We calculated the net spin moments per atom of 18 crystals that contain manganese with RPBE in SIESTA, and the table summarizes the results. All structures used here were first relaxed with PBE. Unlike the other columns, the mean atomic mass follows from the chemical formula and needs no calculation.

```
crystal              net moment per atom (μB)  mean atomic mass (u)
MgMnO3 (I4/mcm)                         0.000                  25.4
Li2Mn3CuO8 (R-3m)                       0.567                  26.4
TiMnO3 (R-3)                            0.000                  30.2
Mn3O2F4 (Pmn2_1)                        1.444                  30.3
Sc2Mn2N3Cl3 (P-6m2)                     0.689                  34.8
MnSi (P2_13)                            0.500                  41.5
La2Mn2N3Cl3 (P-6m2)                     0.736                  53.6
Mn2SeS (C222)                           0.000                  55.2
MnFeNi (Fmm2)                           0.000                  56.5
MnFeCo (Fmm2)                           0.001                  56.6
MnFe2CoNi8 (Pmm2)                       1.318                  57.9
NbMnP (Pnma)                            0.382                  59.6
LaMnSi2 (Cmcm)                          0.484                  62.5
MnFePd (I4mm)                           0.000                  72.4
ScMn6Sn6 (P6/mmm)                       1.014                  83.6
Mn2CuAuAs2 (P-4m2)                      1.173                  86.7
MnFePt (Fmm2)                           0.000                 102.0
Mn2CuAuSb2 (Cm)                         0.000                 102.3
```

The net spin moment per atom and the mean atomic mass do not appear to be related in any clear way for these crystals.